The following table contains 15 aluminium-doped crystals. For each, the change in volume per atom and distance to the site's neighbours were computed with SevenNet-l3i5 in SevenNet.

```
crystal    crystal structure                                                                defect  change in volume (%)  mean distance to neighbours (Å)
CoNiC2O6                 R-3                                            Al-doped, cell of 40 atoms                  -1.1                             1.96
Si7Ge                     R3  Al-doped, −1.5% biaxial strain in the (0001) plane, cell of 32 atoms                   0.2                             2.48
Mg2GeSnO6                 R3                                            Al-doped, cell of 40 atoms                  -0.1                             1.97
Y2Si3N4O3            P-42_1m                                            Al-doped, cell of 48 atoms                   1.0                             1.86
MgCdS2                  P3m1                                            Al-doped, cell of 36 atoms                  -1.3                             2.30
CaSiSnO5                C2/c                                            Al-doped, cell of 32 atoms                  -2.6                             1.95
GaCuO2                Pna2_1                                            Al-doped, cell of 32 atoms                  -1.0                             1.80
Hf3SnO8                 Immm                                            Al-doped, cell of 24 atoms                  -3.0                             1.99
Si3Sn3N8                  Pm                                            Al-doped, cell of 28 atoms                   0.6                             1.88
Si3N4                  Fd-3m                                            Al-doped, cell of 28 atoms                   1.3                             1.88
Ga2B3N5                   Cm                                            Al-doped, cell of 30 atoms                  -0.6                             1.86
SiGe3C                   R3m                                            Al-doped, cell of 40 atoms                   0.0                             2.45
Ga5InAs6                Pmm2                                            Al-doped, cell of 24 atoms                   0.1                             2.50
ThRh2Si2              I4/mmm                                            Al-doped, cell of 25 atoms                   0.8                             2.50
Ge3Sn                 Pmn2_1                                            Al-doped, cell of 32 atoms                  -1.3                             2.51
```

The distance to the site's neighbours ranges from 1.80 Å for Al-doped GaCuO2 to 2.51 Å for Al-doped Ge3Sn. In this table, the distance to the site's neighbours shows no clear dependence on the change in volume per atom. The 4 crystals that contain nitrogen have a mean distance to the site's neighbours of 1.87 Å, compared with 2.22 Å for the remaining ones.